**Computed maximum gap near the Fermi level and distance to the site's neighbours for point defects in crystals that contain germanium**

The table lists maximum gap near the Fermi level and distance to the site's neighbours for 10 point defects in crystals that contain germanium. All values were calculated with LDA in CP2K.

| crystal | crystal structure | defect | max. gap near the Fermi level (eV) | mean distance to neighbours (Å) |
|---|---|---|---|---|
| Ge2Sb2Te5 | P-3m1 | 20% Br | 0.46 | 3.04 |
| Ge2TeSe | Cm | 25% Bi, −1% biaxial strain in the (010) plane | 0.22 | 2.91 |
| ScGe2SbTe5 | P3m1 | 20% Cl | 0.27 | 2.87 |
| CdGeO3 | R-3 | 25% Sb | 2.01 | 2.58 |
| GeS2 | – | 8.33% In, sheet | 1.51 | 2.45 |
| Si7Ge3 | Cm | As-doped, cell of 30 atoms | 0.54 | 2.42 |
| SiGe | P2_1/m | 6.25% Ga, −1.2% biaxial strain in the (001) plane | 0.46 | 2.39 |
| Si3Ge | P-6m2 | 1.85% P | 0.23 | 2.36 |
| Si13Ge | R3m | 2.56% P | 0.25 | 2.32 |
| Si6Ge5C | Cm | 20% P | 0.24 | 2.28 |

At 2.01 eV, the maximum gap near the Fermi level of CdGeO3 with 25% Sb is the largest here. The maximum gap near the Fermi level of Ge2TeSe with 25% Bi, 0.22 eV, is the smallest. In this table, the distance to the site's neighbours does not clearly track the maximum gap near the Fermi level.